# Survey of point defects in crystals that contain titanium with respect to maximum shift of a host atom, defect formation energy and outward shift of the neighbours

The table below lists the maximum shift of a host atom, defect formation energy and outward shift of the neighbours of 7 point defects in crystals that contain titanium, calculated with LDA in GPAW.

| crystal | crystal structure | defect | max. shift of a host atom (Å) | defect formation energy (eV) | mean outward shift of neighbours (Å) |
|---|---|---|---|---|---|
| KLaTi2O6 | P4/mmm | Ti vacancy, cell of 39 atoms | 0.2 | 15.8 | 0.097 |
| TiC | zinc blende | Ti vacancy, cell of 31 atoms | 0.3 | 8.4 | 0.349 |
| Ti2Ge2SeS | P4mm | Ge-on-Ti antisite (next to 4 Ge, 1 S and 4 Se), cell of 24 atoms | 0.1 | 3.7 | 0.053 |
| Ti2Pt2SiGe | P-4m2 | Pt vacancy (next to 4 Ge and 4 Ti), cell of 23 atoms | 0.3 | 3.1 | -0.159 |
| Hf3Ti2Ga3 | P6_3/mcm | Ti vacancy, cell of 31 atoms | 0.1 | 3.0 | -0.034 |
| TiNbCo4 | F-43m | Co vacancy, cell of 23 atoms | 0.1 | 2.3 | -0.055 |
| Ti4TaNb2Al9 | Pmmm | Ta-on-Nb antisite (site 1 of 2), cell of 32 atoms | 0.0 | 0.1 | -0.004 |

Of the crystals in the table, the Ti vacancy in KLaTi2O6 has the highest defect formation energy at 15.8 eV, and the Ta-on-Nb antisite in Ti4TaNb2Al9 the lowest at 0.1 eV. A higher defect formation energy mostly goes together with a larger maximum shift of a host atom in this table. Not every pair follows the trend, however. The Ti vacancy in KLaTi2O6 has a higher defect formation energy than the Pt vacancy in Ti2Pt2SiGe, with 15.8 eV compared with 3.1 eV, but its maximum shift of a host atom of 0.2 Å is smaller than the 0.3 Å of the Pt vacancy in Ti2Pt2SiGe.

All defects are treated as neutral, and their energies refer to atoms exchanged with the pure elements.